### Summary of maximum gap near the Fermi level, distance to the site's neighbours, maximum atomic spin moment and change in volume per atom in point defects in crystals that contain sulfur

The table lists maximum gap near the Fermi level, distance to the site's neighbours, maximum atomic spin moment and change in volume per atom for 6 point defects in crystals that contain sulfur, calculated with r2SCAN+D3(BJ) in the unnamed code.

```json
[
  {"crystal": "In2SeS", "crystal structure": "P6_3mc", "defect": "P-doped, cell of 32 atoms", "max. gap near the Fermi level (eV)": 0.63, "mean distance to neighbours (Å)": 2.51, "max. spin moment of an atom (μB)": 0.2, "change in volume (%)": -0.1},
  {"crystal": "ZnCu2SiS4", "crystal structure": "Pmn2_1", "defect": "Ga-doped, cell of 32 atoms", "max. gap near the Fermi level (eV)": 0.67, "mean distance to neighbours (Å)": 2.45, "max. spin moment of an atom (μB)": 0.2, "change in volume (%)": 1.2},
  {"crystal": "SnS2", "crystal structure": "R-3m", "defect": "Ir-doped, cell of 36 atoms", "max. gap near the Fermi level (eV)": 1.18, "mean distance to neighbours (Å)": 2.39, "max. spin moment of an atom (μB)": 0.4, "change in volume (%)": -1.9},
  {"crystal": "CdS", "crystal structure": "wurtzite", "defect": "Ge-doped, cell of 48 atoms", "max. gap near the Fermi level (eV)": 0.64, "mean distance to neighbours (Å)": 2.64, "max. spin moment of an atom (μB)": 0.6, "change in volume (%)": 0.6},
  {"crystal": "HfS3", "crystal structure": "P2_1/m", "defect": "Si-doped, cell of 32 atoms", "max. gap near the Fermi level (eV)": 0.39, "mean distance to neighbours (Å)": 2.78, "max. spin moment of an atom (μB)": 0.6, "change in volume (%)": 0.5},
  {"crystal": "SiS2", "crystal structure": "Ibam", "defect": "V-doped, cell of 36 atoms", "max. gap near the Fermi level (eV)": 1.01, "mean distance to neighbours (Å)": 2.21, "max. spin moment of an atom (μB)": 1.0, "change in volume (%)": 0.1}
]
```

Broadly, a crystal with a larger maximum gap near the Fermi level has a smaller distance to the site's neighbours. One case against the tendency is Ir-doped SnS2 versus V-doped SiS2: maximum gap near the Fermi level 1.18 eV against 1.01 eV, but distance to the site's neighbours 2.39 Å against 2.21 Å, so the distance to the site's neighbours of Ir-doped SnS2 is larger. With 1.18 eV, Ir-doped SnS2 tops the table in maximum gap near the Fermi level. At the bottom is Si-doped HfS3, with 0.39 eV.